# Crystals that contain tellurium, calculated maximum atomic spin moments

Table lists 11 crystals that contain tellurium with maximum atomic spin moments, calculated with r2SCAN in GPAW. Geometry from a prior relaxation with PBE. Note on mean atomic mass: derived from the formula only.

```
crystal            max. spin moment of an atom (μB)  mean atomic mass (u)
Mn3CdTe4 (P-3m1)                              4.221                  98.5
TlFe3Te3 (P6_3/m)                             2.545                 107.8
Mn2TeSe (P-6m2)                               4.150                  79.1
Fe2TeSe (P-6m2)                               2.675                  79.6
Mn2Cd4Te3Se3 (Pm)                             4.348                  98.3
MnCdTe2 (P4/mmm)                              4.375                 105.6
MnCdTe2 (P-3m1)                               4.296                 105.6
Mn2TeO (P3m1)                                 4.354                  63.4
Li2VTe2 (P-4m2)                               2.539                  64.0
MnCdTe2 (I-42d)                               4.321                 105.6
MnZnCd2Te4 (Cm)                               4.310                 106.9
```

MnCdTe2 (P4/mmm) has the largest maximum atomic spin moment in the table, 4.375 μB. Li2VTe2 has the smallest, 2.539 μB. No clear relation between maximum atomic spin moment and mean atomic mass in this table. Mean maximum atomic spin moment: 4.297 μB for the 8 crystals that contain manganese, 2.586 μB for the others.